### Computed electron affinity, mean nearest-neighbour distance and band gap, films that contain cadmium

Listed below are 13 films that contain cadmium with their electron affinity, mean nearest-neighbour distance and band gap. All values were calculated with PBEsol, using GPAW.

```
crystal          crystal structure                    film  electron affinity (eV)  mean nearest-neighbour distance (Å)  band gap (eV)
CdS(10-10)               NiAs type                   9.9 Å                    5.04                                2.662            0.7
Cd2AsBr(11-20)                P3m1                   8.9 Å                    4.36                                2.582            0.8
ZnCd2Te2Se(010)               Imm2                   8.8 Å                    4.06                                2.612            1.2
CdSe(11-20)               wurtzite                   6.4 Å                    4.07                                2.581            1.8
Cd3Br4F2(100)               I4/mmm                   7.9 Å                    4.81                                2.412            2.3
Zn2CdHgS4(010)                  Cm                   9.9 Å                    4.27                                2.340            1.6
CdPbF4(001)                      –  8 Å, Cd at the surface                    3.61                                2.265            3.6
ZnCd3Se3S(010)                  Cm                   8.3 Å                    4.17                                2.458            1.7
CdPbTeSe(11-20)               P3m1                   4.6 Å                    3.29                                2.685            1.9
ZnCdO2(11-20)                  R3m                   8.4 Å                    4.96                                1.968            0.8
CdPbO2(010)                 P2_1/m                   4.0 Å                    2.85                                2.033            2.2
SrCdSbF(100)                P4/nmm                   4.4 Å                    3.25                                2.566            0.4
CdTe(11-20)               wurtzite                   4.6 Å                    3.27                                2.728            2.3
```

Of the crystals listed, CdTe(11-20) has the largest mean nearest-neighbour distance (2.728 Å). The smallest belongs to ZnCdO2(11-20) (1.968 Å). The mean nearest-neighbour distance and the band gap appear unrelated across this table. CdSe(11-20) (2.581 Å) and SrCdSbF(100) (2.566 Å) are close in mean nearest-neighbour distance, yet their band gap values, 1.8 eV and 0.4 eV, differ clearly.